Computed lattice parameter a, maximum zone-centre phonon frequency without LO shift, formation energy and minimum optical phonon frequency for a set of crystals with the half-Heusler structure

Listed below are the lattice parameter a, maximum zone-centre phonon frequency without LO shift, formation energy and minimum optical phonon frequency of 12 crystals with the half-Heusler structure, as calculated using SevenNet-0 and the SevenNet code.

```
crystal,a (Å),"max. phonon at Γ, no LO shift (cm⁻¹)",formation energy (eV/atom),min. optical phonon at Γ (cm⁻¹)
MgHgBi,7.022,113.4,-0.061,74.2
YPdBi,6.739,120.5,-0.948,116.6
YPtBi,6.751,134.0,-1.039,102.2
KInPd,6.952,146.8,-0.089,87.7
HfZnSb,6.656,147.5,0.154,92.2
YNiBi,6.498,151.3,-0.697,125.4
KInPt,6.945,157.3,-0.147,78.8
NiGeAs,5.815,169.2,-0.211,100.2
MgPtSb,6.355,209.7,-0.713,130.6
AlCuAu,5.917,230.9,-0.140,128.2
LiAgO,5.430,266.8,-0.664,123.2
VNiSi,5.463,325.0,-0.336,223.1
```

The lattice parameter a ranges from 5.430 Å for LiAgO to 7.022 Å for MgHgBi. The data indicate an inverse tendency: where the lattice parameter a is larger, the maximum zone-centre phonon frequency without LO shift is mostly lower. One departure from the trend involves KInPd and YPdBi: KInPd has the larger lattice parameter a of the two (6.952 Å versus 6.739 Å) but the higher maximum zone-centre phonon frequency without LO shift (146.8 cm⁻¹ versus 120.5 cm⁻¹). Another departure concerns KInPt, whose lattice parameter a of 6.945 Å exceeds the 6.656 Å of HfZnSb, while its maximum zone-centre phonon frequency without LO shift of 157.3 cm⁻¹ is higher than the 147.5 cm⁻¹ obtained for HfZnSb. Replacing one element by the next member of its group raises the lattice parameter a each time: YNiBi 6.498 Å, YPdBi 6.739 Å, YPtBi 6.751 Å. For the 3 crystals that contain nickel, the mean lattice parameter a amounts to 5.925 Å. The remaining crystals average 6.530 Å.